The table lists the elastic constant C12, volume per atom and formation energy of 14 crystals that contain zinc, all calculated with MACE-MPA-0 in MACE. These results do not indicate which of the crystals can be prepared. Some of them have so far existed only on paper.

```
crystal	structure	C12 (GPa)	volume per atom (Å³)	formation energy (eV/atom)
ZnCo2As	Heusler	158.53	12.159	-0.0243
Sc2ZnO4	spinel	124.57	12.249	-3.0595
Zn2Ni3Pd3N2	P4mm	118.01	12.428	-0.0158
Zn4SiSnO8	I-4	98.84	12.888	-1.8421
LaZn2SbO6	R-3	104.88	13.980	-2.1268
Zn5Cd2Ni5	P-3m1	75.99	14.614	-0.0190
Hf2ZnSi	P4/mmm	170.83	17.590	-0.3348
Er2ZnSi	P4/mmm	78.47	21.364	-0.4548
ZnAlPSe	R3m	55.46	22.040	-0.6476
SrZnAl2As	P3m1	29.31	23.542	-0.3012
Zn4TeSe2S	I-42m	45.27	24.158	-0.6704
ZnPb3Se4	R-3m	61.60	27.015	-0.4967
ZnTe	zinc blende	37.95	29.864	-0.4977
Rb4ZnAsP	R3m	9.89	40.454	-0.3931
```

Of the crystals in the table, Hf2ZnSi has the highest elastic constant C12, at 170.83 GPa, and Rb4ZnAsP the lowest, at 9.89 GPa. Sorting the table by volume per atom shows the elastic constant C12 decreasing for the most part. Hf2ZnSi and Zn2Ni3Pd3N2 do not fit the pattern. With 17.590 Å³, Hf2ZnSi has a larger volume per atom than Zn2Ni3Pd3N2 with 12.428 Å³, yet the elastic constant C12 of Hf2ZnSi (170.83 GPa) is higher than that of Zn2Ni3Pd3N2 (118.01 GPa). A further exception is ZnPb3Se4: its volume per atom of 27.015 Å³ is larger than the 23.542 Å³ of SrZnAl2As, yet its elastic constant C12 of 61.60 GPa is higher than the 29.31 GPa of SrZnAl2As.